Point defects in crystals that contain germanium: maximum shift of a host atom, density of states near the Fermi level and outward shift of the neighbours

Listed are 10 point defects in crystals that contain germanium. For each, maximum shift of a host atom, density of states near the Fermi level and outward shift of the neighbours were calculated with LDA, using the unnamed code.

| crystal | crystal structure | defect | max. shift of a host atom (Å) | DOS within 0.4 eV of the Fermi level (states/eV per atom) | mean outward shift of neighbours (Å) |
|---|---|---|---|---|---|
| GeSn3 | P2/m | Ge-on-Sn antisite (next to 2 Ge and 2 Sn), cell of 32 atoms | 0.14 | 0.138 | -0.127 |
| Si3Ge3Sn2C2 | R3m | Sn vacancy (4-fold site), cell of 29 atoms | 0.61 | 0.209 | 0.125 |
| Si4GeSn3 | P-43m | Si vacancy, cell of 31 atoms | 0.37 | 0.222 | -0.320 |
| Si4Ge3C | P-43m | Si vacancy, cell of 31 atoms | 0.41 | 0.245 | 0.408 |
| Pt2SiGe | Pmc2_1 | Si-on-Pt antisite (next to 2 Ge, 4 Pt and 4 Si), cell of 32 atoms | 0.26 | 0.291 | 0.024 |
| CuGeAs | half-Heusler | As-on-Cu antisite, cell of 24 atoms | 0.14 | 0.327 | 0.133 |
| TiGe2 | Fddd | Ge vacancy, cell of 35 atoms | 0.21 | 0.463 | -0.056 |
| Ti4Co7Ge6 | Im-3m | Ti-on-Co antisite (6-fold site), cell of 34 atoms | 0.08 | 0.640 | 0.075 |
| Sc4Co7Ge6 | Im-3m | Ge vacancy, cell of 33 atoms | 0.18 | 0.732 | 0.021 |
| LaCo2Ge | R-3m | La vacancy, cell of 31 atoms | 0.23 | 1.051 | -0.226 |

The largest value of outward shift of the neighbours belongs to the Si vacancy in Si4Ge3C (0.408 Å), the smallest to the Si vacancy in Si4GeSn3 (-0.320 Å). Density of states near the Fermi level and outward shift of the neighbours show no clear relation in this table.